**Calculated maximum zone-centre phonon frequency without LO shift, band gap, minimum optical phonon frequency and volume per atom for crystals that contain oxygen**

For 10 crystals that contain oxygen we have calculated the maximum zone-centre phonon frequency without LO shift, band gap, minimum optical phonon frequency and volume per atom with LDA, using the unnamed code, and the results are collected in the following table.

| crystal | structure | max. phonon at Γ, no LO shift (cm⁻¹) | band gap (eV) | min. optical phonon at Γ (cm⁻¹) | volume per atom (Å³) |
|---|---|---|---|---|---|
| SiO2 | P3_221 | 1146.61 | 5.8 | 127 | 12.22 |
| HfO2 | P4_2/nmc | 676.63 | 4.5 | 103 | 10.64 |
| BaSiO3 | cubic perovskite | 528.97 | 2.0 | 182 | 10.49 |
| GeO2 | rutile | 842.11 | 1.9 | 150 | 9.16 |
| Ba2ScSnO6 | Fm-3m | 734.48 | 0.0 | 90 | 13.75 |
| Ba2ScZrO6 | Fm-3m | 766.41 | 0.0 | 36 | 14.07 |
| BaRuO3 | cubic perovskite | 554.43 | 0.0 | 148 | 12.18 |
| Ba2ScHfO6 | Fm-3m | 774.00 | 0.0 | 57 | 13.93 |
| BaNbO3 | cubic perovskite | 567.19 | 0.0 | 135 | 13.21 |
| Ba2ScTiO6 | Fm-3m | 749.00 | 0.0 | 121 | 12.97 |

The volume per atom ranges from 9.16 Å³ for GeO2 up to 14.07 Å³ for Ba2ScZrO6. In most cases, a crystal with a higher minimum optical phonon frequency has a smaller volume per atom, though this should be read as a tendency rather than a strict rule. Looking closely, BaNbO3 and HfO2 do not fit the pattern. The minimum optical phonon frequency is 135 cm⁻¹ for BaNbO3 and 103 cm⁻¹ for HfO2, while the volume per atom is 13.21 Å³ for BaNbO3 and 10.64 Å³ for HfO2, so the volume per atom of BaNbO3 is larger. For the 4 crystals that contain scandium, the mean volume per atom is 13.68 Å³, and for all the others it is 11.32 Å³. A similar minimum optical phonon frequency does not guarantee a similar volume per atom. For GeO2 and BaRuO3 the minimum optical phonon frequency is 150 cm⁻¹ and 148 cm⁻¹, but the volume per atom is 9.16 Å³ and 12.18 Å³. Consider Ba2ScTiO6 12.97 Å³, Ba2ScZrO6 14.07 Å³, Ba2ScHfO6 13.93 Å³. Here one element moves down its group of the periodic table, and the volume per atom goes up at some steps and down at others.

Calculations with LDA usually give slightly too small volumes and hence slightly too high densities.